The table lists Fermi velocity, lattice parameter a, bulk modulus and formation energy for 15 crystals of the Cu3Au type, calculated with LDA in SIESTA.

```
crystal  mean Fermi velocity (×10⁵ m/s)  a (Å)  bulk modulus (GPa)  formation energy (eV/atom)
Fe3Sn                             2.156   3.71              192.67                      0.1512
NiPd3                             2.682   3.75              231.08                      0.0487
MgAu3                            10.858   4.05              144.46                     -0.4190
PtW3                              6.516   3.93              347.48                     -0.0415
Ni3Sn                             1.512   3.65              214.17                     -0.1752
Mg3Sn                             9.777   4.41               52.27                     -0.1870
Ru3Ge                             2.535   3.78              288.88                      0.2547
PdPt3                             3.157   3.88              301.02                     -0.0281
TiZn3                             3.666   3.78              129.88                     -0.2166
ZnAu3                            10.224   4.00              178.39                     -0.1378
AgMo3                             6.435   3.93              260.57                      0.3679
NbZn3                             5.787   3.82              161.34                     -0.1921
PdIr3                             3.774   3.82              358.85                      0.1806
GaAu3                             9.428   4.04              163.33                     -0.0635
NiPt3                             3.114   3.80              295.13                     -0.0541
```

On the whole, formation energy and bulk modulus rise together in this table: where the formation energy is higher, the bulk modulus is mostly higher too. A departure from this pattern is seen for Fe3Sn and NiPt3. Their formation energies are 0.1512 eV/atom and -0.0541 eV/atom, so Fe3Sn has the higher formation energy, but the bulk moduli are 192.67 GPa and 295.13 GPa, so the bulk modulus of Fe3Sn is lower. The highest bulk modulus in the table belongs to PdIr3 (358.85 GPa), the lowest to Mg3Sn (52.27 GPa).